# Calculated density and band gap for crystals with the half-Heusler structure

This table covers 6 crystals with the half-Heusler structure. For each crystal it gives density and band gap. The values come from r2SCAN calculations run in GPAW.

```
crystal,density (g/cm³),band gap (eV)
HfPdPb,12.42,0.4
ZrNiSn,7.81,0.6
AlCoGe,6.07,0.0
BaHF,4.26,4.1
SrHF,3.64,4.9
CaHF,2.50,5.2
```

The density and the band gap mostly move in opposite directions. Where the density is higher, the band gap is usually smaller. The tendency does not hold for every pair. For HfPdPb, the density is higher than for AlCoGe (12.42 g/cm³ and 6.07 g/cm³), but the band gap is larger (0.4 eV and 0.0 eV). The density ranges from 2.50 g/cm³ for CaHF to 12.42 g/cm³ for HfPdPb. Averaged over the 3 crystals that contain fluorine, the density is 3.47 g/cm³. Averaged over the others, it is 8.77 g/cm³. Going down the group in the series CaHF 2.50 g/cm³, SrHF 3.64 g/cm³, BaHF 4.26 g/cm³, the density increases at every step.